Below: defect formation energy and maximum atomic spin moment for 6 point defects in crystals that contain selenium, as calculated with PBE+D3(BJ) in VASP.

| crystal | crystal structure | defect | defect formation energy (eV) | max. spin moment of an atom (μB) |
|---|---|---|---|---|
| Al2SeS | P-6m2 | Al vacancy (next to 1 Al and 3 S), +1.5% biaxial strain in the (0001) plane, cell of 31 atoms | 2.75 | 0.07 |
| WMoSeS3 | Cm | Mo vacancy, cell of 35 atoms | 6.49 | 0.00 |
| TaVSe4 | P-6m2 | Se vacancy (next to 3 Ta), cell of 23 atoms | 2.69 | 0.89 |
| Ga2SeS | P-6m2 | Se-on-Ga antisite (next to 1 Ga and 3 S), cell of 32 atoms | 2.65 | 0.29 |
| VSeS | P-6m2 | S vacancy (site 1 of 2), cell of 35 atoms | 2.07 | 0.77 |
| GaSe | R3m | Se-on-Ga antisite (site 2 of 2), −1% biaxial strain in the (0001) plane, cell of 28 atoms | 3.96 | 0.25 |

Of the crystals in the table, the Mo vacancy in WMoSeS3 had the highest defect formation energy (6.49 eV) and the S vacancy in VSeS the lowest defect formation energy (2.07 eV). In most cases, a crystal with a higher defect formation energy showed a smaller maximum atomic spin moment. The Se vacancy in TaVSe4 and the Se-on-Ga antisite in Ga2SeS were one exception. Although the Se vacancy in TaVSe4 had the higher defect formation energy (2.69 eV, against 2.65 eV for the Se-on-Ga antisite in Ga2SeS), its maximum atomic spin moment of 0.89 μB was larger than the 0.29 μB of the Se-on-Ga antisite in Ga2SeS.

Each defect was neutral, and its energy referred to exchange of atoms with the pure elements.